## Maximum zone-centre phonon frequency without LO shift and elastic constant C33 for crystals that contain nickel

This table holds calculated maximum zone-centre phonon frequency without LO shift and elastic constant C33 for 17 crystals that contain nickel. The method is PET-OMat-S, and the program is UPET.

| crystal | structure | max. phonon at Γ, no LO shift (cm⁻¹) | C33 (GPa) |
|---|---|---|---|
| CrNiTe2 | R3m | 230.7 | 67.82 |
| LiLa2NiSb4 | P-4m2 | 411.0 | 70.38 |
| CdNiS2 | R3m | 334.5 | 105.75 |
| Mn2NiAgSb2 | R3m | 226.0 | 129.84 |
| ZnNiC2O6 | R-3 | 1394.4 | 155.14 |
| Ni3Au5 | P4mm | 229.9 | 162.74 |
| Zn4Ni5Sn | P4/mmm | 231.8 | 182.26 |
| Ni2CuSn | P-6m2 | 278.2 | 185.65 |
| NiCuSn2O6 | R3 | 570.1 | 193.89 |
| Al3CoNiAg | P3m1 | 320.6 | 195.54 |
| Al8Co3Ni4Rh | P4/mmm | 373.0 | 196.45 |
| Mn3Co3Ni2N2 | P-4m2 | 631.5 | 204.82 |
| CoNiRu2Si8 | R3m | 356.7 | 245.89 |
| Fe2CoNi5 | P4/mmm | 278.7 | 262.79 |
| FeNi | P4/mmm | 283.5 | 283.45 |
| CoNi6Pd | R-3m | 253.1 | 351.76 |
| MnFe2Ni9 | P-3m1 | 292.0 | 358.54 |

Maximum zone-centre phonon frequency without LO shift ranges from 226.0 cm⁻¹ for Mn2NiAgSb2 to 1394.4 cm⁻¹ for ZnNiC2O6. The elastic constant C33 does not follow the maximum zone-centre phonon frequency without LO shift in any clear way. Such calculations say nothing about whether every one of these crystals can be made, and some have been described only on paper.